Maximum zone-centre phonon frequency without LO shift and volume per atom across crystals of three elements

Calculated maximum zone-centre phonon frequency without LO shift and volume per atom for 12 crystals of three elements. Method: LDA. Code: SIESTA.

```
crystal      structure  max. phonon at Γ, no LO shift (cm⁻¹)  volume per atom (Å³)
KInO2             R-3m                                 523.7                 16.52
Zn2CdTe3         I-4m2                                 203.3                 28.62
NaAuS         P6_3/mmc                                 189.3                 19.48
WMoS4            P-6m2                                 474.2                 16.86
YInAg2         Heusler                                 174.4                 19.71
CoNiO2            R-3m                                 740.5                  9.06
NaLiBr2         P4/mmm                                 206.3                 22.01
Zr3Te2S            R32                                 264.5                 21.18
Ca3SnSe          Pm-3m                                 342.2                 30.09
NbBiC2             R3m                                 726.3                 18.35
WMoO6             P4mm                                1040.2                 13.60
ScNiAs    half-Heusler                                 275.7                 15.52
```

Volume per atom runs from 9.06 Å³ for CoNiO2 up to 30.09 Å³ for Ca3SnSe. Crystals with a larger volume per atom mostly have a lower maximum zone-centre phonon frequency without LO shift. Not without exceptions. One case that does not fit: Ca3SnSe against NaAuS. The volume per atom of Ca3SnSe is larger (30.09 Å³ against 19.48 Å³). Its maximum zone-centre phonon frequency without LO shift is higher (342.2 cm⁻¹ against 189.3 cm⁻¹). 3 crystals contain oxygen. Their mean volume per atom is 13.06 Å³. The others average 21.31 Å³.